## Computed values for cobalt-doped crystals: maximum gap near the Fermi level and maximum atomic spin moment

This table lists the maximum gap near the Fermi level and maximum atomic spin moment of 8 cobalt-doped crystals. All values were calculated with r2SCAN+rVV10 in the unnamed plane-wave code.

```
crystal	crystal structure	defect	max. gap near the Fermi level (eV)	max. spin moment of an atom (μB)
Si2N2O	Cmc2_1	Co-doped, cell of 40 atoms	3.14	2.969
RuP2	Pnnm	Co-doped, cell of 24 atoms	0.26	0.776
Si	Cmcm	Co-doped, cell of 60 atoms	0.27	0.954
GaCuTe2	I-42d	Co-doped, +1.6% biaxial strain in the (001) plane, cell of 32 atoms	0.33	1.853
GeO2	P4_12_12	Co-doped, cell of 24 atoms	1.47	3.138
GaSe	P-6m2	Co-doped, cell of 32 atoms	0.27	2.038
Cu2ZnSnS4	I-4	Co-doped, cell of 40 atoms	0.45	2.044
LiTaO3	R3c	Co-doped, cell of 40 atoms	1.21	2.544
```

The maximum atomic spin moment and the maximum gap near the Fermi level tend to rise together in this table. A crystal with a larger maximum atomic spin moment will most often have a larger maximum gap near the Fermi level. A few may break the pattern. Not every pair follows the trend. For Co-doped GeO2 the maximum atomic spin moment is 3.138 μB and the maximum gap near the Fermi level is 1.47 eV. For Co-doped Si2N2O they are 2.969 μB and 3.14 eV. So Co-doped GeO2 has the larger maximum atomic spin moment, but its maximum gap near the Fermi level is smaller. Start with the extremes. Co-doped GeO2 has the largest maximum atomic spin moment in the table, at 3.138 μB. Co-doped RuP2 has the smallest, at 0.776 μB.